### Calculated values for films with (010) faces, work function and density of states near the Fermi level

This memo covers 13 films with (010) faces. Their work function and density of states near the Fermi level come from AM05 calculations run in SIESTA and are given in the table that follows. Structural relaxation was done separately, with PBEsol, ahead of the calculations reported here.

```
crystal        crystal structure                     film  work function (eV)  DOS within 0.2 eV of the Fermi level (states/eV per atom)
Ni2PtSi3(010)                  –  10 Å, Pt at the surface               4.921                                                       0.29
TiVO4(010)                  Cmmm                   13.0 Å               5.125                                                       0.39
GaInSb2(010)                  Cm                   14.1 Å               4.111                                                       0.41
PdPtGe2(010)              Pmc2_1                   18.5 Å               4.566                                                       0.43
Zr2VCN2(010)                Imm2                    4.5 Å               2.293                                                       0.47
TiSi2(010)                  Fddd                   10.2 Å               4.433                                                       0.53
InAgBi(010)                 Imm2                   10.6 Å               3.950                                                       0.56
Ag2W3(010)                  Fmmm                    6.7 Å               4.470                                                       0.60
Ba2SiGe(010)                Amm2                    5.0 Å               0.129                                                       0.70
HfTiGe2(010)                Amm2                    5.7 Å               3.754                                                       0.85
Fe2Co(010)                  Fmmm                    6.0 Å               4.633                                                       0.89
NbW2Mo2(010)                Fmm2                    6.7 Å               4.428                                                       0.99
FeCo(010)                 P2_1/m                    9.9 Å               4.683                                                       1.00
```

The work function and the density of states near the Fermi level of these crystals do not follow each other in any clear way. PdPtGe2(010) and Fe2Co(010) are close in work function, at 4.566 eV and 4.633 eV, while their density of states near the Fermi level differs noticeably: 0.43 states/eV per atom for PdPtGe2(010), 0.89 states/eV per atom for Fe2Co(010). Of the crystals listed, FeCo(010) has the highest density of states near the Fermi level (1.00 states/eV per atom) and Ni2PtSi3(010) has the lowest density of states near the Fermi level (0.29 states/eV per atom).